## Computed lattice parameters a for a set of crystals of space group C222 that contain gallium

This table contains calculated lattice parameters a for 12 crystals of space group C222 that contain gallium. Method: PBE. Code: GPAW. Mean atomic masses are derived from the formulas, not from the calculations.

```
crystal       mean atomic mass (u)  a (Å)
GaAlAs2                      61.64  5.750
ScGa3Ge2S8                   46.85  7.401
Nb2Al5Ga                     48.81  5.441
ZnGa8Pt                      81.82  5.711
AlGaIn4As6                   83.79  6.021
BaCaAl2Ga6                   64.97  6.314
AlGa5As6                     68.76  5.763
AlGaIn4As2P4                 69.14  5.868
Ga2InAs3                     79.84  5.901
Ga3Ge2BiS8                   58.56  7.524
TiCr2Ga6                     63.36  4.958
Ga3InGe2S8                   51.84  7.453
```

Extremes of lattice parameter a: maximum 7.524 Å (Ga3Ge2BiS8), minimum 4.958 Å (TiCr2Ga6). No trend linking lattice parameter a to mean atomic mass is evident in the data. Averaged over the 3 crystals that contain sulfur, the lattice parameter a is 7.459 Å. The average over the others is 5.747 Å.